This entry lists 6 crystals of space group P2_1/c that contain carbon together with their volume per atom, bulk modulus and minimum direct gap, which I obtained from rVV10 calculations in the unnamed plane-wave code.

| crystal | volume per atom (Å³) | bulk modulus (GPa) | minimum direct gap (eV) |
|---|---|---|---|
| As2TeH4C | 18.93 | 8.3 | 1.1 |
| C5Br4 | 20.95 | 14.2 | 1.7 |
| TeH3C4 | 13.35 | 12.8 | 1.8 |
| H2SeC4N | 12.27 | 15.4 | 2.6 |
| TeH4CN2 | 14.50 | 13.0 | 2.9 |
| H4C5 | 9.23 | 12.1 | 3.0 |

There is no clear tendency linking the bulk modulus to the minimum direct gap among these crystals. Of all entries, H2SeC4N comes out with the highest bulk modulus (15.4 GPa), while As2TeH4C has the lowest (8.3 GPa).